### Calculated maximum atomic spin moment and maximum shift of a host atom of caesium vacancies

Using Quantum ESPRESSO with PBEsol, I calculated the maximum atomic spin moment and maximum shift of a host atom of 9 caesium vacancies, and these are the values.

\begin{tabular}{lrrrr}
\hline
crystal & crystal structure & defect & max. spin moment of an atom (μB) & max. shift of a host atom (Å) \\
\hline
CsKH2F4 & I422 & Cs vacancy, −1.5\% biaxial strain in the (001) plane, cell of 31 atoms & 0.080 & 0.951 \\
CsRbO & half-Heusler & Cs vacancy, −0.5\% biaxial strain in the (001) plane, cell of 23 atoms & 0.157 & 0.389 \\
CsHF2 & I4/mcm & Cs vacancy, cell of 31 atoms & 0.039 & 0.296 \\
CsKHCl & P4mm & Cs vacancy, cell of 31 atoms & 0.128 & 0.268 \\
CsBrF4 & Immm & Cs vacancy, cell of 23 atoms & 0.062 & 0.228 \\
CsF & rock salt & Cs vacancy, cell of 31 atoms & 0.073 & 0.183 \\
CsKF2 & P4/mmm & Cs vacancy, cell of 31 atoms & 0.081 & 0.171 \\
Cs2SiF6 & Fm-3m & Cs vacancy, cell of 35 atoms & 0.044 & 0.093 \\
CsNiF3 & P6\_3/mmc & Cs vacancy, cell of 29 atoms & 1.712 & 0.065 \\
\hline
\end{tabular}

The Cs vacancy in CsKH2F4 has the largest maximum shift of a host atom in the table (0.951 Å), and the Cs vacancy in CsNiF3 has the smallest maximum shift of a host atom (0.065 Å). The maximum atomic spin moment and the maximum shift of a host atom do not appear to be related in any clear way here.

Split by whether they contain hydrogen, the crystals give mean maximum shifts of a host atom of 0.505 Å (the 3 that do) and 0.188 Å (the rest). The maximum atomic spin moment hardly separates the Cs vacancy in CsKH2F4 (0.080 μB) from the Cs vacancy in CsKF2 (0.081 μB), but the maximum shift of a host atom does, at 0.951 Å and 0.171 Å.